On the volume per atom and Young's modulus of elemental crystals

r2SCAN+D4 calculations in VASP 6.6.1 give the volume per atom and Young's modulus shown below for 11 elemental crystals.

```json
[
  {"crystal": "Al", "structure": "fcc", "volume per atom (Å³)": 15.68, "Young's modulus (GPa)": 124.6},
  {"crystal": "Si", "structure": "Pm-3m", "volume per atom (Å³)": 15.92, "Young's modulus (GPa)": 87.3},
  {"crystal": "As", "structure": "Pm-3m", "volume per atom (Å³)": 19.53, "Young's modulus (GPa)": 117.5},
  {"crystal": "Mg", "structure": "fcc", "volume per atom (Å³)": 22.52, "Young's modulus (GPa)": 42.7},
  {"crystal": "Sb", "structure": "bcc", "volume per atom (Å³)": 26.36, "Young's modulus (GPa)": 71.5},
  {"crystal": "Sb", "structure": "Pm-3m", "volume per atom (Å³)": 28.98, "Young's modulus (GPa)": 73.4},
  {"crystal": "Bi", "structure": "Pm-3m", "volume per atom (Å³)": 34.04, "Young's modulus (GPa)": 54.5},
  {"crystal": "Ca", "structure": "fcc", "volume per atom (Å³)": 42.81, "Young's modulus (GPa)": 24.9},
  {"crystal": "Ba", "structure": "bcc", "volume per atom (Å³)": 64.68, "Young's modulus (GPa)": 15.1},
  {"crystal": "K", "structure": "bcc", "volume per atom (Å³)": 75.08, "Young's modulus (GPa)": 3.5},
  {"crystal": "K", "structure": "fcc", "volume per atom (Å³)": 75.74, "Young's modulus (GPa)": 3.3}
]
```

Where the Young's modulus is higher, the volume per atom is usually smaller. One case against the tendency is Sb (Pm-3m) versus Mg: Young's modulus 73.4 GPa against 42.7 GPa, but volume per atom 28.98 Å³ against 22.52 Å³, so the volume per atom of Sb (Pm-3m) is larger.